Computed values of isotopically pure lattice thermal conductivity at 300 K, mean nearest-neighbour distance and maximum zone-centre phonon frequency without LO shift for crystals of space group P2_1/c

The isotopically pure lattice thermal conductivity at 300 K, mean nearest-neighbour distance and maximum zone-centre phonon frequency without LO shift of 7 crystals of space group P2_1/c were calculated with r2SCAN by means of the unnamed code. The values are reported in the table below. The mean atomic mass is included for comparison. It is obtained from the formula rather than from the calculations.

```
crystal,"lattice thermal conductivity at 300 K, single isotopes (W/(m K))",mean nearest-neighbour distance (Å),"max. phonon at Γ, no LO shift (cm⁻¹)",mean atomic mass (u)
IrAs2,30,2.44,318,114
RhAs2,28,2.44,295,84
CoAs2,28,2.33,323,70
ZrO2,11,2.09,748,41
HfO2,12,2.07,770,70
TiO2,10,1.91,795,27
SnSiO4,13,1.81,850,35
```

A tendency is seen for the mean atomic mass to increase with the isotopically pure lattice thermal conductivity at 300 K: crystals with a higher isotopically pure lattice thermal conductivity at 300 K mostly show a higher mean atomic mass. The tendency does not hold for SnSiO4 and ZrO2. Here SnSiO4 has the higher isotopically pure lattice thermal conductivity at 300 K (13 W/(m K), against 11 W/(m K) for ZrO2), but its mean atomic mass, 35 u, is lower than the 41 u found for ZrO2.

Of all entries, the isotopically pure lattice thermal conductivity at 300 K of IrAs2 is the highest, with 30 W/(m K). The isotopically pure lattice thermal conductivity at 300 K of TiO2 is the lowest, with 10 W/(m K). In the series TiO2 10 W/(m K), ZrO2 11 W/(m K), HfO2 12 W/(m K), in which a single element is replaced by the next one down its group, the isotopically pure lattice thermal conductivity at 300 K rises at each step. Averaged over the 4 crystals that contain oxygen, the isotopically pure lattice thermal conductivity at 300 K amounts to 12 W/(m K). For the rest of the table the corresponding mean is 29 W/(m K).